The table lists the volume per atom, formation energy and density of 19 crystals that contain phosphorus, calculated with MACE-MPA-0 in MACE. Values of the mean atomic mass were not calculated but follow from the composition stated in the formula.

```
crystal      structure  volume per atom (Å³)  mean atomic mass (u)  formation energy (eV/atom)  density (g/cm³)
BP             WC type                  10.8                    21                       0.990             3.21
SmB5P             P4mm                  11.9                    34                      −0.336             4.70
LaB5P             P4mm                  11.9                    32                      −0.391             4.47
SiP2O7          P6_3/m                  12.0                    20                      −2.480             2.79
Mn3Ni3SbP2         P-6                  12.9                    58                      −0.361             7.52
MnP4               P-1                  14.3                    36                      −0.374             4.15
TaWMoP3           P3m1                  14.6                    92                      −0.632            10.50
AlGaPN            Pmm2                  15.3                    35                      −0.541             3.83
TaNb3P4             Cm                  15.5                    73                      −0.950             7.81
YRu2P2          I4/mmm                  15.9                    71                      −1.040             7.36
Nb2AsP3             Cm                  16.4                    59                      −0.663             5.95
BeGeP2             R3m                  17.7                    36                      −0.237             3.36
GaBSbP            Pmm2                  18.9                    58                       0.009             5.14
Zn3AsP            Pmm2                  19.8                    60                      −0.112             5.06
Al2Ga3As2P3        R3m                  21.9                    51                      −0.459             3.84
In2AsP          P4/mmm                  22.2                    84                      −0.011             6.27
Ag3PS4          Pmn2_1                  22.2                    60                      −0.193             4.51
SrPCl             I4mm                  29.2                    51                      −0.948             2.92
Y2PBr3          P4/mmm                  30.5                    75                      −1.602             4.07
```

The formation energy is highest for BP, at 0.990 eV/atom, and lowest for SiP2O7, at −2.480 eV/atom. No clear relation between the mean atomic mass and the formation energy is apparent in the table.